## Formation energy, volume per atom, effective electron mass and band gap for a set of crystals of space group Pm

Each row of the table below is one of 10 crystals of space group Pm. The columns give the formation energy, volume per atom, effective electron mass and band gap, which we calculated with LDA in CP2K 2026.2.

```
crystal        formation energy (eV/atom)  volume per atom (Å³)  electron mass (mₑ)  band gap (eV)
MgZn2Al2Si3N8                       -1.26                  10.2               0.423           2.36
Sc3SbTe3Se3                         -1.12                  26.5               0.775           0.63
Sc2GaAsN4                           -1.11                  12.8               0.474           1.23
ZrSi3Ge2N8                          -1.10                  11.8               0.855           2.49
ScAlIn2N4                           -1.00                  13.5               0.239           1.31
AlGa4In3N8                          -0.64                  12.5               0.125           0.86
MgZn2CdTe4                          -0.48                  30.2               0.093           1.03
Si2GeSn2CN8                         -0.36                  11.4               0.446           1.22
AlGa5As6                            -0.36                  22.2               0.038           0.63
Al3Ga2In3As8                        -0.33                  24.1               0.045           0.56
```

When we sorted the crystals by effective electron mass, the formation energy mostly went the other way: where the effective electron mass was larger, the formation energy was usually lower. The trend breaks for ZrSi3Ge2N8 and MgZn2Al2Si3N8. Although the effective electron mass of ZrSi3Ge2N8 is larger (0.855 mₑ, compared with 0.423 mₑ for MgZn2Al2Si3N8), the formation energy of ZrSi3Ge2N8 is higher (-1.10 eV/atom, compared with -1.26 eV/atom). It was also useful to average by group. For the 3 crystals that contain scandium, the mean formation energy came to -1.08 eV/atom, compared with -0.65 eV/atom for the remaining crystals. It is common for LDA to give slightly smaller volumes than measurement does, and so slightly higher densities.